For 17 crystals that contain hafnium we ran PBEsol calculations in GPAW. The table shows the resulting density and volume per atom. The mean atomic mass does not come out of the calculations but follows from the chemical formula.

```
crystal      structure  mean atomic mass (u)  density (g/cm³)  volume per atom (Å³)
KLaHfSnO6        F-43m                    57            7.026                 13.50
HfNb2N3          P-3m1                    68           10.443                 10.77
HfTi3Nb2N6      P4/mmm                    49            8.087                 10.13
HfWO4          P-42_1m                    71            9.967                 11.84
Hf2Ni2GeSn       P-4m2                   111           10.640                 17.31
BaSrZrHfO6        Pmmm                    59            6.878                 14.26
Zr3Hf5N8            Cm                    80           11.484                 11.55
Y4HfSi3O14        R-3m                    38            5.908                 10.76
HfTaSi4           Amm2                    79            8.513                 15.34
HfTi8             Amm2                    62            6.090                 17.01
Hf3GeO8          P-4m2                    61            9.492                 10.73
HfTi2VSi8           Pm                    46            5.353                 14.21
Y2Hf2O7          Fd-3m                    59            7.620                 12.81
Hf2Ga6C          Fm-3m                    87            9.014                 16.12
ZrHfC2            Imma                    73            9.759                 12.49
Zr3HfSi2Ge2         Pm                    82            7.678                 17.67
HfNbPb2O6         I4mm                    78            9.490                 13.68
```

Crystals with a higher mean atomic mass tend to have a higher density as well, though not in every case. Not every pair follows this. For Zr3HfSi2Ge2 the mean atomic mass is 82 u and the density is 7.678 g/cm³. For HfNb2N3 they are 68 u and 10.443 g/cm³. So the higher mean atomic mass here comes with the lower density. Why is Zr3HfSi2Ge2 less dense than HfNb2N3 when its atoms are heavier? The answer lies entirely in the volume. Each atom in Zr3HfSi2Ge2 takes up 17.67 Å³, in HfNb2N3 only 10.77 Å³. We see the same kind of exception with HfTi8 and HfTi3Nb2N6. With 62 u, HfTi8 has a higher mean atomic mass than HfTi3Nb2N6 at 49 u, but HfTi8 has a density of 6.090 g/cm³, which is lower than the 8.087 g/cm³ found for HfTi3Nb2N6. Density is mean atomic mass over volume per atom, so heavier atoms can be outweighed by a larger volume. That is what happens for HfTi8: its volume per atom is 17.01 Å³, against 10.13 Å³ for HfTi3Nb2N6, and this makes it the less dense crystal. Averaged over the 3 crystals that contain titanium, the density is 6.510 g/cm³, compared with 8.851 g/cm³ for the rest.